This table collects calculated maximum shift of a host atom, defect formation energy and outward shift of the neighbours for 6 point defects in crystals that contain aluminium, obtained with PET-OMat-S in UPET.

```
crystal,crystal structure,defect,max. shift of a host atom (Å),defect formation energy (eV),mean outward shift of neighbours (Å)
Al2GaN3,P3m1,"N vacancy (site 4 of 6), cell of 47 atoms",0.02,4.54,0.01
Cr4AlCuS8,F-43m,"S vacancy (next to 3 Cr and 1 Cu), cell of 27 atoms",0.58,2.71,0.19
Al2In5As7,R3m,"As vacancy (site 2 of 7), cell of 41 atoms",0.32,2.02,-0.21
Al2GaIn3N6,P3m1,"Al-on-In antisite (site 2 of 3), cell of 36 atoms",0.24,-3.24,-0.22
ZrAl2,P6_3/mmc,"Al vacancy (site 1 of 2), cell of 35 atoms",0.24,1.68,-0.14
Al3Ga5As8,Cm,"Ga vacancy (site 4 of 5), cell of 31 atoms",0.30,3.06,-0.11
```

Of all entries, the S vacancy in Cr4AlCuS8 has the largest outward shift of the neighbours (0.19 Å) and the Al-on-In antisite in Al2GaIn3N6 the smallest outward shift of the neighbours (-0.22 Å). The outward shift of the neighbours and the defect formation energy tend to rise together across the table. The tendency does not hold for the S vacancy in Cr4AlCuS8 and the N vacancy in Al2GaN3. Although the S vacancy in Cr4AlCuS8 has a larger outward shift of the neighbours, 0.19 Å against 0.01 Å, its defect formation energy of 2.71 eV is lower than the 4.54 eV of the N vacancy in Al2GaN3. The defects considered here are neutral. Defect energies are given for exchange of atoms with the pure elements.